**Calculated volume per atom, Debye temperature and bulk modulus of crystals that contain nickel**

The volume per atom, Debye temperature and bulk modulus of 9 crystals that contain nickel were calculated with PET-OMat-S by means of UPET 0.3.1. The values are reported in the table below.

| crystal | volume per atom (Å³) | elastic Debye temperature (K) | bulk modulus (GPa) |
|---|---|---|---|
| NiAuSn2 (P3m1) | 20.2 | 210.58 | 89.2 |
| NiPdSn2 (P-3m1) | 19.1 | 251.41 | 106.8 |
| NiRu3Si8 (Cmmm) | 14.8 | 397.90 | 161.8 |
| NiIrW2 (Pmmm) | 14.4 | 347.50 | 282.1 |
| Al3NiPtMo (Amm2) | 14.0 | 405.12 | 167.2 |
| Ni4CuAgSn2 (R-3m) | 14.0 | 221.62 | 140.3 |
| VNiPd (Imm2) | 13.0 | 389.73 | 189.9 |
| Ni7PtSi8 (Cm) | 12.6 | 433.38 | 166.3 |
| FeCoNi2 (P-3m1) | 11.0 | 460.47 | 174.1 |

Of all entries, the volume per atom of NiAuSn2 is the largest, with 20.2 Å³. The volume per atom of FeCoNi2 is the smallest, with 11.0 Å³. A tendency is seen for the Debye temperature to decrease as the volume per atom increases: crystals with a larger volume per atom mostly show a lower Debye temperature.

An exception is provided by NiRu3Si8 and Ni4CuAgSn2. The volume per atom is larger for NiRu3Si8, at 14.8 Å³ compared with 14.0 Å³, yet the Debye temperature of NiRu3Si8 is higher, at 397.90 K compared with 221.62 K. The mean volume per atom is 17.8 Å³ among the 3 crystals that contain tin and 13.3 Å³ among the remaining ones.